The table lists Fermi velocity and density for 7 crystals of space group P4/mmm that contain oxygen, all computed with AM05 in SIESTA 5.4.2.

| crystal | mean Fermi velocity (×10⁵ m/s) | density (g/cm³) |
|---|---|---|
| CdCuO2 | 5.77 | 7.63 |
| CuScO2 | 5.26 | 5.64 |
| LiInO | 7.34 | 5.65 |
| CuPbO2 | 4.28 | 9.35 |
| CaCuO2 | 6.51 | 4.84 |
| Pt2SeO | 7.25 | 13.16 |
| SrCuO2 | 6.45 | 5.81 |

- At 13.16 g/cm³, the density of Pt2SeO is the highest here. The density of CaCuO2, 4.84 g/cm³, is the lowest.
- There is no clear relation between the Fermi velocity and the density in this table.
- Similar Fermi velocity does not mean similar density: LiInO and Pt2SeO have 7.34 ×10⁵ m/s and 7.25 ×10⁵ m/s, but 5.65 g/cm³ and 13.16 g/cm³.